**Exercise: comparing minimum optical phonon frequency, mean nearest-neighbour distance and maximum zone-centre phonon frequency without LO shift across crystals of space group P3m1 that contain sulfur**

The table below lists the minimum optical phonon frequency, mean nearest-neighbour distance and maximum zone-centre phonon frequency without LO shift of 7 crystals of space group P3m1 that contain sulfur, all calculated with PET-OMat-S in UPET 0.3.1.

| crystal | min. optical phonon at Γ (cm⁻¹) | mean nearest-neighbour distance (Å) | max. phonon at Γ, no LO shift (cm⁻¹) |
|---|---|---|---|
| Mg2Zn4SeS5 | 36 | 2.3941 | 390.5 |
| NaLiS2 | -50 | 2.4632 | 450.1 |
| ZnHg2Te2S | 18 | 2.6796 | 238.5 |
| KLiS2 | -103 | 2.5767 | 454.7 |
| Hg8Se3S5 | 14 | 2.6170 | 256.4 |
| Zn6Te2Se3S | 28 | 2.4860 | 297.5 |
| RbLiS2 | -147 | 2.6290 | 457.7 |

If we order the crystals by maximum zone-centre phonon frequency without LO shift, the minimum optical phonon frequency mostly falls along the list. Check Mg2Zn4SeS5 and ZnHg2Te2S for yourself. Mg2Zn4SeS5 has the higher maximum zone-centre phonon frequency without LO shift (390.5 cm⁻¹, against 238.5 cm⁻¹ for ZnHg2Te2S), yet its minimum optical phonon frequency (36 cm⁻¹) is higher than that of ZnHg2Te2S (18 cm⁻¹). In this set, no crystal has a minimum optical phonon frequency above that of Mg2Zn4SeS5 (36 cm⁻¹), and none has one below that of RbLiS2 (-147 cm⁻¹). Of the crystals in the table, 3 contain lithium. Their mean minimum optical phonon frequency is -100 cm⁻¹, compared with 24 cm⁻¹ for all the others.

When you meet a negative number among the phonon frequencies in the table, read it as an imaginary frequency. The structure in this form is then not stable.